Computed values for films that contain nitrogen: electron affinity and mean nearest-neighbour distance

Below, 17 films that contain nitrogen are compared by their electron affinity and mean nearest-neighbour distance, each calculated with PBE as implemented in VASP.

| crystal | crystal structure | film | electron affinity (eV) | mean nearest-neighbour distance (Å) |
|---|---|---|---|---|
| MgSiN2(11-20) | R3m | 6.2 Å | 3.293 | 1.767 |
| Sc4InN5(010) | Immm | 6.8 Å | 3.100 | 2.224 |
| MgRuN2(11-20) | R3m | 8.2 Å | 3.670 | 1.903 |
| Sc3AlInN5(010) | Imm2 | 6.8 Å | 2.784 | 2.182 |
| Hf2SN2(11-20) | P6_3/mmc | 3.6 Å | 4.305 | 2.129 |
| NbN(110) | I4_1md | 5.1 Å | 2.849 | 2.122 |
| AlAuC2N4(010) | C2/m | 4.8 Å | 3.200 | 1.417 |
| AlGa5N6(10-10) | P31m | 14.4 Å | 3.967 | 1.914 |
| Ga2AsN(11-20) | P3m1 | 3.6 Å | 3.268 | 2.003 |
| Cs2TeC2SN2(100) | – | 8 Å, Te at the surface | 1.607 | 1.858 |
| YSc2N3(010) | Immm | 4.7 Å | 2.566 | 2.172 |
| ScGaN2(11-20) | P3m1 | 8.5 Å | 2.590 | 1.963 |
| Si2N2O(010) | Cmc2_1 | 5.5 Å | 3.758 | 1.641 |
| Al5P4N(100) | Imm2 | 3.7 Å | 3.793 | 2.109 |
| NbNO(110) | I4_1md | 7.0 Å | 4.478 | 1.883 |
| GaN(001) | rock salt | 12.8 Å | 4.621 | 2.118 |
| Al5B5Sb2N8(11-20) | – | 7 Å, Sb at the surface | 3.862 | 1.687 |

The electron affinity does not follow the mean nearest-neighbour distance in any clear way across this set. The 4 crystals that contain scandium have a mean electron affinity of 2.760 eV, compared with 3.590 eV for the rest.